Table of Debye temperature, volume per atom and shear modulus for crystals that contain sulfur

This table gives Debye temperature, volume per atom and shear modulus for 17 crystals that contain sulfur, all values calculated with PET-OMAD-S+D3(BJ) in UPET.

| crystal | elastic Debye temperature (K) | volume per atom (Å³) | shear modulus (GPa) |
|---|---|---|---|
| Cd4Se3S (P-43m) | 175 | 26.410 | 13.47 |
| Cd6TeSe3S2 (P3m1) | 176 | 27.008 | 13.89 |
| Cd4SeS3 (P-43m) | 193 | 24.806 | 14.66 |
| MgCdHgS3 (P3m1) | 197 | 23.454 | 14.39 |
| CdS (wurtzite) | 202 | 24.041 | 15.01 |
| In2Cu2SeS3 (C2) | 243 | 20.866 | 21.00 |
| Mg3Zn2Cd3S8 (Pm) | 265 | 21.801 | 18.50 |
| InPS4 (I-4) | 275 | 22.106 | 18.74 |
| Mg2ZnCdS4 (P3m1) | 278 | 21.571 | 18.20 |
| Mg3Zn4CdS8 (Pm) | 303 | 20.486 | 21.76 |
| MgZnSi2S6 (P1) | 305 | 20.140 | 17.33 |
| Zn7Se3S4 (R3m) | 309 | 19.917 | 31.01 |
| LiGaSeS (P2/c) | 331 | 16.732 | 30.26 |
| BaHfS3 (P4mm) | 332 | 23.511 | 47.94 |
| LiGaSeS (P2/m) | 336 | 16.803 | 31.13 |
| NaTaSeS (P-6m2) | 338 | 17.727 | 52.73 |
| Be2SeS (I-42d) | 543 | 15.005 | 58.98 |

A higher shear modulus tends to go with a higher Debye temperature. In2Cu2SeS3 departs from this: its shear modulus is higher than that of MgZnSi2S6 (21.00 GPa against 17.33 GPa), yet its Debye temperature is lower (243 K against 305 K). Be2SeS has the highest shear modulus in the table, at 58.98 GPa, and Cd4Se3S the lowest, at 13.47 GPa.